Calculated with HSE06 in VASP, the band gaps of 8 crystals that contain oxygen are listed here. All calculations use structures relaxed with r2SCAN+rVV10. The mean atomic mass is not a calculated result but follows from the formula.

| crystal | structure | band gap (eV) | mean atomic mass (u) |
|---|---|---|---|
| GeSnO2 | Imma | 0.80 | 55.8 |
| WMo3O12 | Amm2 | 1.14 | 41.5 |
| CO2 | Pbcn | 8.47 | 14.7 |
| CO2 | fluorite | 0.00 | 14.7 |
| Pb3O4 | P2_1/c | 3.00 | 97.9 |
| SiPb5O8 | P-1 | 3.30 | 85.1 |
| PdGeO3 | C2/m | 2.41 | 45.4 |
| MgSn3O4 | Amm2 | 1.43 | 55.6 |

In these data, mean atomic mass does not follow band gap in any clear way. Band gap ranges from 0.00 eV for CO2 (fluorite) to 8.47 eV for CO2 (Pbcn).